Crystals of space group I-42d: band gap and volume per atom

I calculated the band gap and volume per atom of 9 crystals of space group I-42d with PW91, using VASP, and collected the results in the table below. Note on the mean atomic mass: it is derived from the formula, not from the calculations.

| crystal | band gap (eV) | mean atomic mass (u) | volume per atom (Å³) |
|---|---|---|---|
| LiBO2 | 7.3 | 12.44 | 7.3 |
| SiS2 | 3.3 | 30.74 | 23.0 |
| LiGaS2 | 2.9 | 35.20 | 20.5 |
| NaGaS2 | 2.6 | 39.21 | 23.6 |
| SiTe2 | 1.0 | 94.43 | 35.3 |
| AgGaS2 | 0.9 | 60.43 | 22.1 |
| GaAgSe2 | 0.2 | 83.88 | 25.7 |
| GaAgTe2 | 0.2 | 108.20 | 31.6 |
| InAgSe2 | 0.0 | 95.16 | 28.9 |

Of all the crystals here, SiTe2 has the largest volume per atom (35.3 Å³) and LiBO2 the smallest volume per atom (7.3 Å³). Crystals with a higher mean atomic mass mostly have a larger volume per atom as well. Compare LiGaS2 with SiS2. With 35.20 u against 30.74 u, LiGaS2 has a higher mean atomic mass, yet its volume per atom of 20.5 Å³ is smaller than the 23.0 Å³ of SiS2. Band gaps calculated with PW91 are usually smaller than measured ones.